We calculated the minimum direct gaps of 8 crystals of two elements. The method was WC, and the program was Elk 10.4.9. The results are in the table. The geometries came from an earlier relaxation with HSE06. We did not calculate the mean atomic mass. We read it off the chemical formula.

```
crystal             mean atomic mass (u)  minimum direct gap (eV)
CaF2 (fluorite)                     26.0                    7.437
Nb2O5 (C2/m)                        38.0                    2.986
ZnO (rock salt)                     40.7                    2.241
BaO (rock salt)                     76.7                    1.920
WO3 (ReO3 type)                     58.0                    1.655
SiGe (zinc blende)                  50.4                    1.526
CdS (wurtzite)                      72.2                    0.999
ZnTe (P6_422)                       96.5                    0.284
```

Minimum direct gap and mean atomic mass tended to move in opposite directions. A larger minimum direct gap usually came with a lower mean atomic mass. An exception appeared with BaO. Its minimum direct gap of 1.920 eV exceeded the 1.526 eV of SiGe. Its mean atomic mass of 76.7 u was nonetheless higher than that of SiGe, which was 50.4 u. The largest minimum direct gap belonged to CaF2. It came to 7.437 eV. The smallest belonged to ZnTe, at 0.284 eV.